### Calculated in-plane Young's modulus and mean nearest-neighbour distance of single layers

The table below lists the in-plane Young's modulus and mean nearest-neighbour distance of 6 single layers, all calculated with CHGNet 0.3.0 in the chgnet package.

| crystal | in-plane Young's modulus (N/m) | mean nearest-neighbour distance (Å) |
|---|---|---|
| B3PN2 | 36.7 | 1.53 |
| GaAuTeSe | 18.1 | 2.52 |
| Nb2Se3S | 33.6 | 2.55 |
| SnTeS | 6.0 | 2.75 |
| Bi2Se3 | 2.2 | 2.92 |
| PbTe | 13.5 | 3.18 |

If we order the crystals by in-plane Young's modulus, the mean nearest-neighbour distance mostly falls along the list. Check Nb2Se3S and GaAuTeSe for yourself. Nb2Se3S has the higher in-plane Young's modulus (33.6 N/m, against 18.1 N/m for GaAuTeSe), yet its mean nearest-neighbour distance (2.55 Å) is larger than that of GaAuTeSe (2.52 Å). The largest mean nearest-neighbour distance in the table is that of PbTe, at 3.18 Å. At the other end stands B3PN2, with 1.53 Å.